Values of volume per atom and band gap for 15 crystals that contain aluminium follow. They were calculated with LDA in VASP.

```json
[
  {"crystal": "ScAlO3 (R-3)", "volume per atom (Å³)": 9.784, "band gap (eV)": 4.450},
  {"crystal": "TaAlSiGeO8 (I-4m2)", "volume per atom (Å³)": 9.888, "band gap (eV)": 3.728},
  {"crystal": "AlGa3O6 (R-3)", "volume per atom (Å³)": 9.195, "band gap (eV)": 3.647},
  {"crystal": "TaAlO4 (Pc)", "volume per atom (Å³)": 9.533, "band gap (eV)": 3.138},
  {"crystal": "AlBiO3 (R3c)", "volume per atom (Å³)": 10.685, "band gap (eV)": 2.768},
  {"crystal": "AlGa2N3 (I-4m2)", "volume per atom (Å³)": 10.807, "band gap (eV)": 2.638},
  {"crystal": "Al2GaP3 (P3m1)", "volume per atom (Å³)": 19.991, "band gap (eV)": 1.391},
  {"crystal": "AlGa3P4 (Cm)", "volume per atom (Å³)": 19.778, "band gap (eV)": 1.340},
  {"crystal": "InAlN2 (Pmn2_1)", "volume per atom (Å³)": 12.464, "band gap (eV)": 1.189},
  {"crystal": "Al2GaIn3N6 (P31m)", "volume per atom (Å³)": 12.770, "band gap (eV)": 0.900},
  {"crystal": "AlInCu2SeS3 (P1)", "volume per atom (Å³)": 19.629, "band gap (eV)": 0.700},
  {"crystal": "Al3Ga3Au2Ir2 (Pm)", "volume per atom (Å³)": 16.098, "band gap (eV)": 0.000},
  {"crystal": "Al3AsN4 (P-43m)", "volume per atom (Å³)": 11.356, "band gap (eV)": 0.000},
  {"crystal": "Hf2Al3Au (R-3m)", "volume per atom (Å³)": 16.636, "band gap (eV)": 0.000},
  {"crystal": "Al3NiIrRu (P4mm)", "volume per atom (Å³)": 12.564, "band gap (eV)": 0.000}
]
```

Averaged over the 5 crystals that contain oxygen, the band gap is 3.546 eV. Over the others it is 0.816 eV. As the volume per atom rises, the band gap mostly falls. Compared with Al3AsN4, Al2GaP3 has the larger volume per atom (19.991 Å³ against 11.356 Å³), yet its band gap of 1.391 eV is larger than the 0.000 eV of Al3AsN4.